For 19 crystals of space group P-6m2, elastic constant C13, elastic constant C11 and Debye temperature were calculated with the unnamed plane-wave code at the r2SCAN level, and the results are collected below.

```
crystal     C13 (GPa)  C11 (GPa)  elastic Debye temperature (K)
HfMoN2         221.77        497                         517.22
ZrMo3N4        207.42        554                         624.03
ZrTaN2         160.56        569                         585.88
HfNbV2N4       156.74        574                         698.35
NbW2C3         156.45        620                         622.14
TaNbP2         151.24        291                         497.82
TiTaN2         150.44        619                         629.32
HfNbN2         148.78        561                         585.45
TaNbN2         143.64        643                         683.46
AlGaIn2O6      143.18        308                         565.13
TaVC2          142.19        504                         515.48
Zr3HfN4        124.13        514                         616.27
TiNbN2         109.76        554                         785.14
Al2InCuO4       63.58        329                         608.58
AlGaIn2S6       49.40        123                         341.92
La3ScGe3        40.65        104                         247.27
AlGaIn2Se6      37.49         93                         240.76
SiSn            23.05        127                         333.24
Na6BiSb          3.99         44                         214.27
```

In general, the elastic constant C11 is higher where the elastic constant C13 is higher, with some exceptions. The trend does not hold for HfMoN2 and TaNbN2. Although HfMoN2 has the higher elastic constant C13 (221.77 GPa against 143.64 GPa), its elastic constant C11 is lower: 497 GPa against 643 GPa. Another exception concerns TaNbP2 and TiNbN2. With 151.24 GPa against 109.76 GPa, TaNbP2 has the higher elastic constant C13 of the two, but its elastic constant C11 (291 GPa) is lower than that of TiNbN2 (554 GPa). Ranked by elastic constant C13, HfMoN2 stands at the top with 221.77 GPa and Na6BiSb at the bottom with 3.99 GPa. Similar elastic constants C13 do not mean similar elastic constants C11, as TaNbN2 and AlGaIn2O6 show with 143.64 GPa and 143.18 GPa against 643 GPa and 308 GPa. Averaged over the 9 crystals that contain nitrogen, the elastic constant C13 is 158.14 GPa, compared with 81.12 GPa for all others.